### Table of Poisson's ratio, Young's modulus and product of resistivity and mean free path for crystals that contain aluminium

Below are Poisson's ratio, Young's modulus and product of resistivity and mean free path for 18 crystals that contain aluminium. They come from calculations with PBE, carried out in VASP.

```
crystal	structure	Poisson's ratio	Young's modulus (GPa)	resistivity × mean free path (×10⁻¹⁶ Ω m²)
TaAlWMo	F-43m	0.4236	97.3	6.98
AlRu2W	Heusler	0.4145	132.6	9.22
TiAlWMo	F-43m	0.4010	114.4	12.08
NbAlW2	Heusler	0.4004	126.4	7.33
AlNiAgRu	F-43m	0.3873	112.0	8.32
Al2CuRh	Heusler	0.3556	135.2	8.32
MgAlAg2	Heusler	0.3352	79.9	11.61
AlCoCu	P3m1	0.3201	145.2	10.97
ScAl2Ru3	P-3m1	0.3109	203.1	10.50
AlNi	CsCl type	0.3040	187.2	7.34
Al2CoIr	Heusler	0.3025	240.2	16.32
Al3Ni2Rh	P4/mmm	0.2963	208.2	10.15
Al3Rh2Ir	P-3m1	0.2948	255.8	16.85
Mg3Al	Cu3Au type	0.2771	59.7	8.62
Al3CoRh2	P-3m1	0.2740	257.1	17.16
AlFeCo2	Heusler	0.2731	257.4	13.23
NbAlC2	R-3m	0.2729	326.6	16.19
AlCo	CsCl type	0.2469	272.5	17.30
```

On the whole, the Young's modulus rises with the product of resistivity and mean free path: where the product of resistivity and mean free path is larger, the Young's modulus is mostly higher too. MgAlAg2 and AlNi go against this tendency. MgAlAg2 has the larger product of resistivity and mean free path (11.61 ×10⁻¹⁶ Ω m² against 7.34 ×10⁻¹⁶ Ω m²), yet its Young's modulus is lower (79.9 GPa against 187.2 GPa). The product of resistivity and mean free path is largest for AlCo, with 17.30 ×10⁻¹⁶ Ω m², and smallest for TaAlWMo, with 6.98 ×10⁻¹⁶ Ω m².